The table lists the shear modulus, longitudinal speed of sound and maximum zone-centre phonon frequency without LO shift of 13 crystals that contain ruthenium, calculated with PBEsol in the unnamed plane-wave code.

```
crystal    structure  shear modulus (GPa)  longitudinal speed of sound (km/s)  max. phonon at Γ, no LO shift (cm⁻¹)
TaNbRuC        P-6m2                   99                                5.80                                   657
Ru4Si3Ge          R3                  105                                6.39                                   435
Al5Co4Ru      P4/mmm                  125                                7.36                                   420
Al5CuRuW      P4/mmm                  101                                6.45                                   389
TiAlRu          I4mm                   80                                6.46                                   387
Al2CuRu3       P-3m1                  107                                6.42                                   352
Ta2Al5Ru      P4/mmm                   79                                5.69                                   351
Al3NiCuRu       P3m1                   51                                6.01                                   348
NbAl2Ru3       P-3m1                  115                                6.63                                   331
AlGaRu2      Heusler                  111                                6.31                                   323
Ni7Ru          Fm-3m                  108                                6.22                                   307
ZrTaNbRu3       P4mm                   71                                5.25                                   219
Ta2CuRu         P4mm                   92                                4.98                                   215
```

Al5Co4Ru shows the highest longitudinal speed of sound, 7.36 km/s. At the other end, Ta2CuRu has the lowest longitudinal speed of sound, 4.98 km/s. Crystals with a higher longitudinal speed of sound tend to have a higher shear modulus as well.

A departure from this pattern appears for TiAlRu and Ni7Ru. The longitudinal speed of sound is higher for TiAlRu (6.46 km/s) than for Ni7Ru (6.22 km/s), yet the shear modulus is lower for TiAlRu (80 GPa) than for Ni7Ru (108 GPa). Averaged over the 4 crystals that contain tantalum, the longitudinal speed of sound is 5.43 km/s, against 6.47 km/s for the rest.